## Work function and density of states near the Fermi level for films with (10-10) faces

The table lists 9 films with (10-10) faces. For each, it gives the work function and density of states near the Fermi level. The values were calculated with r2SCAN+SOC in the unnamed plane-wave code. Before these calculations, the structures were relaxed with PBEsol.

```
crystal	crystal structure	film	work function (eV)	DOS within 0.2 eV of the Fermi level (states/eV per atom)
Zr3C2N(10-10)	P6_322	9.7 Å	3.4	0.4
Hf2CN(10-10)	P-3m1	5.5 Å	3.6	0.7
Zr2NbC2N(10-10)	P-3m1	8.4 Å	3.7	0.4
ZrHf2C3(10-10)	P-3m1	8.5 Å	3.9	0.6
HfTi2N3(10-10)	P-3m1	5.3 Å	4.1	0.4
TiMoN2(10-10)	P-3m1	9.8 Å	4.2	0.4
TaNbC2(10-10)	P-3m1	10.8 Å	4.6	0.4
NbMoAs2(10-10)	P-3m1	5.8 Å	4.6	0.8
PtTe2(10-10)	CdI2 type	14.0 Å	4.9	0.4
```

Work function and density of states near the Fermi level showed no clear relation in this table.